# Calculated product of resistivity and mean free path and volume per atom of crystals that contain lead

The table lists 6 crystals that contain lead with their product of resistivity and mean free path and volume per atom. All values were calculated with PBE in GPAW 26.7.0. Volumes calculated with PBE tend to be slightly larger than measured ones. The densities come out slightly too low as a result.

| crystal | structure | resistivity × mean free path (×10⁻¹⁶ Ω m²) | volume per atom (Å³) |
|---|---|---|---|
| Li2MgPb | Heusler | 17.56 | 19.86 |
| Li2CdPb | Heusler | 11.20 | 20.14 |
| Li2InPb | Heusler | 10.01 | 21.12 |
| NaLi2Pb | Heusler | 14.54 | 21.75 |
| LiPb | CsCl type | 8.57 | 22.60 |
| SnPb | P4/mmm | 8.33 | 29.86 |

A larger product of resistivity and mean free path tends to go with a smaller volume per atom. The rule does not hold for every pair. NaLi2Pb and Li2CdPb go against this tendency. NaLi2Pb has the larger product of resistivity and mean free path of the two (14.54 ×10⁻¹⁶ Ω m² against 11.20 ×10⁻¹⁶ Ω m²). Yet its volume per atom is larger (21.75 Å³ against 20.14 Å³).